Computed formation energy, density and volume per atom of crystals of four elements

For 11 crystals of four elements, we calculated the formation energy, density and volume per atom with PBEsol, using VASP 6.6.1. The results are given below. The mean atomic mass is not a calculated result but follows directly from the chemical formula.

```
crystal,structure,formation energy (eV/atom),density (g/cm³),volume per atom (Å³),mean atomic mass (u)
Nb4VAlN6,P3m1,-1.1917,7.508,9.835,44.47
TiTa2VO8,P2/m,-2.8171,7.394,11.018,49.06
ZnGa6SiN8,P-42m,-0.6495,5.825,11.116,38.99
MnFe2Co5Pt4,Pmmm,-0.0974,13.886,12.373,103.47
CuAgPdGe,F-43m,-0.0897,10.012,14.531,87.62
KBa2BrO6,Fm-3m,-1.5057,5.493,14.802,48.97
ZrTi2WSi4,Pmmm,-0.4261,6.689,14.993,60.39
Al3GaInAs5,Cm,-0.3540,4.460,23.833,64.01
Ga4Sb2AsP,Pm,-0.2037,5.282,24.692,78.54
ZnCdHg2Te4,P-42m,-0.2573,6.905,32.745,136.17
Rb2SnI3Br3,Fmm2,-1.2055,4.416,38.024,101.12
```

A larger volume per atom is, in most cases, accompanied by a lower density. ZnCdHg2Te4 departs from this trend. Its volume per atom is larger than that of KBa2BrO6 (32.745 Å³ against 14.802 Å³), yet its density is higher (6.905 g/cm³ against 5.493 g/cm³). ZnCdHg2Te4 is denser than KBa2BrO6 although its volume per atom is larger, because its mean atomic mass is higher (136.17 u against 48.97 u).